Here we look at 9 films that contain tellurium. For each one, the table gives the band gap, ionisation energy and electron affinity as calculated with WC using SIESTA. One detail to keep in mind is that the crystal structures were relaxed with PBEsol before these calculations were made.

```
crystal	crystal structure	film	band gap (eV)	ionisation energy (eV)	electron affinity (eV)
GeSn2Te2Se(11-20)	P3m1	6.4 Å	0.4	4.5	4.2
InTe(101)	I4/mcm	5.4 Å	0.6	4.6	4.0
Al2TeC(11-20)	R3m	9.1 Å	0.4	4.3	3.9
Cd3Te2Se(100)	Imm2	9.0 Å	1.6	5.5	3.9
ZnCd2Te2Se(11-20)	P3m1	8.8 Å	1.6	5.4	3.8
ZnCdHgTe3(010)	Imm2	6.7 Å	1.5	5.1	3.6
CdHgTeS(11-20)	P3m1	4.4 Å	2.3	5.5	3.2
MgCdTe2(11-20)	P3m1	6.9 Å	2.4	5.6	3.1
CaTe(001)	rock salt	12.6 Å	1.8	4.6	2.8
```

The largest electron affinity belongs to GeSn2Te2Se(11-20), at 4.2 eV. At the other end sits CaTe(001), whose electron affinity of 2.8 eV is the smallest in the table. Next, compare band gap and electron affinity. In this table, a larger band gap usually goes along with a smaller electron affinity. Looking closely, InTe(101) and Al2TeC(11-20) do not fit the pattern. The band gap is 0.6 eV for InTe(101) and 0.4 eV for Al2TeC(11-20), while the electron affinity is 4.0 eV for InTe(101) and 3.9 eV for Al2TeC(11-20), so the electron affinity of InTe(101) is larger. Splitting the table into two groups helps. Those that contain selenium, 3 crystals in all, average 4.0 eV in electron affinity, compared with 3.4 eV for the rest.